This table covers 10 crystals of two elements. For each crystal it gives density, mean nearest-neighbour distance and net spin moment per atom. The values come from PBEsol calculations run in VASP 6.6.1.

```json
[
  {"crystal": "VO2", "structure": "Pbca", "density (g/cm³)": 4.599, "mean nearest-neighbour distance (Å)": 1.830, "net moment per atom (μB)": 0.3},
  {"crystal": "CrBe12", "structure": "I4/mmm", "density (g/cm³)": 2.525, "mean nearest-neighbour distance (Å)": 2.134, "net moment per atom (μB)": 0.1},
  {"crystal": "FeSi2", "structure": "I4/mcm", "density (g/cm³)": 5.152, "mean nearest-neighbour distance (Å)": 2.384, "net moment per atom (μB)": 0.0},
  {"crystal": "VFe4", "structure": "Fmmm", "density (g/cm³)": 8.174, "mean nearest-neighbour distance (Å)": 2.423, "net moment per atom (μB)": 1.5},
  {"crystal": "Fe3Ge", "structure": "Fm-3m", "density (g/cm³)": 8.921, "mean nearest-neighbour distance (Å)": 2.440, "net moment per atom (μB)": 1.3},
  {"crystal": "FeCo5", "structure": "P-62m", "density (g/cm³)": 9.267, "mean nearest-neighbour distance (Å)": 2.449, "net moment per atom (μB)": 1.7},
  {"crystal": "Co2Pt", "structure": "CdI2 type", "density (g/cm³)": 14.108, "mean nearest-neighbour distance (Å)": 2.468, "net moment per atom (μB)": 1.2},
  {"crystal": "Mn2Au", "structure": "Fmmm", "density (g/cm³)": 12.029, "mean nearest-neighbour distance (Å)": 2.574, "net moment per atom (μB)": 0.0},
  {"crystal": "GdPt2", "structure": "cubic Laves", "density (g/cm³)": 16.482, "mean nearest-neighbour distance (Å)": 2.846, "net moment per atom (μB)": 0.0},
  {"crystal": "EuPb3", "structure": "Cu3Au type", "density (g/cm³)": 11.262, "mean nearest-neighbour distance (Å)": 3.429, "net moment per atom (μB)": 1.7}
]
```

No clear tendency links the net spin moment per atom to the mean nearest-neighbour distance in these data.